Crystals of space group Pmm2 and their calculated minimum direct gap, volume per atom and effective hole mass

Calculations with PBE in VASP provide the minimum direct gap, volume per atom and effective hole mass of the 6 crystals of space group Pmm2 compiled below.

```
crystal	minimum direct gap (eV)	volume per atom (Å³)	hole mass (mₑ)
Sr2TaBiO6	2.22	17.5	1.2
MgZnSeS	1.97	23.4	0.4
AlGa3P4	1.70	20.9	0.2
Sr2NbSbO6	1.44	16.9	0.8
AlIn3P4	0.96	24.9	0.2
AuSn2BiO6	0.79	14.5	1.7
```

For the majority of entries, a larger effective hole mass is accompanied by a smaller volume per atom. Sr2TaBiO6 and Sr2NbSbO6 depart from this tendency. Sr2TaBiO6 has the larger effective hole mass (1.2 mₑ against 0.8 mₑ), yet its volume per atom (17.5 Å³) is larger than that of Sr2NbSbO6 (16.9 Å³). Calculated volumes at the PBE level are usually slightly larger than measured, and the densities are accordingly slightly too low.